For 13 crystals that contain chromium, we calculated the Debye temperature and density with PET-OMat-S, using UPET, and collect the results here.

```
crystal	structure	elastic Debye temperature (K)	density (g/cm³)
CrAlB3	Cm	934.32	4.05
Nb3CrN4	Imm2	732.91	7.68
Cr4WMo3N8	P-3m1	717.31	8.85
Ti2NbVCr2N6	P-3m1	705.17	6.28
ZrTiCr2N4	P4/mmm	675.93	6.13
Cr3W2N5	P-6m2	549.87	10.63
TaCrAlC	P6_3mc	492.11	8.66
CrNi10W	Cm	413.07	10.13
HfCrC	P3m1	353.41	10.34
ScCr2	P6_3/mmc	319.58	5.55
CrPt4	I4/m	283.03	18.37
NaCrTeS4	P2/m	273.60	3.28
CrMoSb4	P2/m	247.73	7.52
```

No clear link between Debye temperature and density appears in these data. The highest density in the table belongs to CrPt4 (18.37 g/cm³), the lowest to NaCrTeS4 (3.28 g/cm³).